Elastic constant C33 and formation energy of crystals that contain copper

The following table holds calculated elastic constant C33 and formation energy for 8 crystals that contain copper. We run all calculations with vdW-DF-cx in SIESTA 5.4.2.

| crystal | C33 (GPa) | formation energy (eV/atom) |
|---|---|---|
| Cu2CN2 (I4/mmm) | 226.17 | 0.3519 |
| CuIr (WC type) | 387.33 | 0.1517 |
| Cu3AgO2 (R-3m) | 121.15 | −0.3501 |
| Al3CuP2Te2 (P-4m2) | 91.27 | −0.3859 |
| Al3CuP2Se2 (P-4m2) | 103.07 | −0.5848 |
| Cu2ZnSnS4 (I-42m) | 102.80 | −0.5937 |
| TiZnCu2S4 (I-42m) | 97.78 | −0.9054 |
| Ba2CuO2F (R-3m) | 43.15 | −2.5446 |

In most cases, a higher elastic constant C33 goes together with a higher formation energy. One departure is seen for Cu2ZnSnS4, whose elastic constant C33 of 102.80 GPa is higher than the 91.27 GPa of Al3CuP2Te2, while its formation energy of −0.5937 eV/atom is lower than the −0.3859 eV/atom of Al3CuP2Te2. The table places CuIr at one end of the elastic constant C33 range, with 387.33 GPa, and Ba2CuO2F at the other, with 43.15 GPa. These results say nothing about whether every crystal here can actually be made. Some exist only on paper.